Density of states near the Fermi level, mean nearest-neighbour distance and lattice parameter c of crystals of the NiAs type that contain sulfur, calculated values

The following table gives the density of states near the Fermi level, mean nearest-neighbour distance and lattice parameter c for 10 crystals of the NiAs type that contain sulfur. These values come from PBEsol calculations carried out in GPAW. The mean atomic mass follows from the formula alone and does not depend on the calculations.

```
crystal	DOS within 0.2 eV of the Fermi level (states/eV per atom)	mean nearest-neighbour distance (Å)	c (Å)	mean atomic mass (u)
FeS	0.99	2.2815	5.037	43.95
CoS	0.79	2.2893	5.047	45.50
PtS	0.55	2.5360	5.506	113.57
VS	0.74	2.3612	6.075	41.50
ScS	0.59	2.5939	6.348	38.51
LuS	0.59	2.6868	6.752	103.52
YS	0.56	2.7598	6.884	60.48
InS	0.32	2.8000	6.975	73.44
MoS	0.93	2.4840	7.067	64.00
SnS	0.21	2.8832	7.312	75.38
```

The density of states near the Fermi level is highest for FeS (0.99 states/eV per atom) and lowest for SnS (0.21 states/eV per atom). Where the density of states near the Fermi level is higher, the mean nearest-neighbour distance is usually smaller. The trend does not hold for LuS and PtS. Although the density of states near the Fermi level of LuS is higher (0.59 states/eV per atom compared with 0.55 states/eV per atom), its mean nearest-neighbour distance is larger, at 2.6868 Å against 2.5360 Å.